Band gap and ionisation energy computed for films with (0001) faces

The table lists band gap and ionisation energy for 12 films with (0001) faces, calculated with WC in GPAW. The geometries are those obtained from an earlier relaxation with PBE.

| crystal | crystal structure | film | band gap (eV) | ionisation energy (eV) |
|---|---|---|---|---|
| SnO2(0001) | P3_221 | 10.6 Å | 1.72 | 7.508 |
| Si5Se2O8(0001) | – | 9 Å, Se at the surface | 2.36 | 6.425 |
| SiO2(0001) | – | 9 Å, O at the surface | 3.65 | 8.396 |
| Rb2KBi(0001) | – | 12 Å, K at the surface | 0.17 | 2.395 |
| Si5S2O8(0001) | – | 9 Å, S at the surface | 2.85 | 7.122 |
| Si3N4(0001) | P6_3/m | 7.3 Å | 1.86 | 5.801 |
| SrCd2P2(0001) | P-3m1 | 7.3 Å | 0.63 | 4.281 |
| AlGaO3(0001) | R-3 | 8.9 Å | 3.47 | 6.668 |
| Ge3N4(0001) | P6_3/m | 4.7 Å | 0.39 | 6.161 |
| Rh2O3(0001) | R-3c | 9.3 Å | 0.41 | 4.990 |
| Si(0001) | P6_3/mmc | 12.7 Å, H-capped | 0.65 | 4.523 |
| GeO2(0001) | P3_221 | 9.6 Å | 3.39 | 8.152 |

The largest band gap in the table belongs to SiO2(0001) (3.65 eV), the smallest to Rb2KBi(0001) (0.17 eV). Crystals with a larger band gap mostly have a higher ionisation energy as well.

Si(0001) and Ge3N4(0001) deviate from this tendency. Si(0001) has the larger band gap of the two (0.65 eV against 0.39 eV), yet its ionisation energy is lower than that of Ge3N4(0001) (4.523 eV against 6.161 eV). For the subset of 7 crystals that contain oxygen, the average band gap is 2.55 eV. The complementary subset averages 0.74 eV.